# Crystals of two elements compared by density and volume per atom

The table covers 16 crystals of two elements. For each one it lists the density and volume per atom, as calculated in VASP with PBE.

| crystal | structure | density (g/cm³) | volume per atom (Å³) |
|---|---|---|---|
| BeB12 | Fm-3m | 2.29 | 7.72 |
| ZrC | Cc | 5.21 | 16.46 |
| CsSc2 | P6/mmm | 3.51 | 35.17 |
| Cd3Cl2 | P1 | 4.22 | 32.15 |
| Zn3F | P4/mmm | 5.69 | 15.70 |
| Li3H | Cu3Au type | 0.63 | 14.34 |
| PtB | rock salt | 14.70 | 11.63 |
| TaAs | P6/mmm | 10.82 | 19.64 |
| ZnC3 | P6_3/mmc | 3.41 | 12.34 |
| MoSi5 | P6/mmm | 2.80 | 23.36 |
| GaP2 | P-4m2 | 4.10 | 17.79 |
| GaAs2 | fluorite | 5.65 | 21.52 |
| YB6 | Pm-3m | 3.71 | 9.83 |
| SrCl2 | P6/mmm | 3.30 | 26.57 |
| BeS | I4_1md | 2.60 | 13.13 |
| CoRu2 | P6_3/mmc | 11.17 | 12.94 |

Of all the crystals listed, PtB has the highest density (14.70 g/cm³) and Li3H the lowest (0.63 g/cm³). Knowing the density of a crystal here tells you little about its volume per atom. The density follows directly from two numbers: the mean atomic mass and the volume per atom. Their ratio, with mass in u and volume in Å³, times 1.6605 gives g/cm³.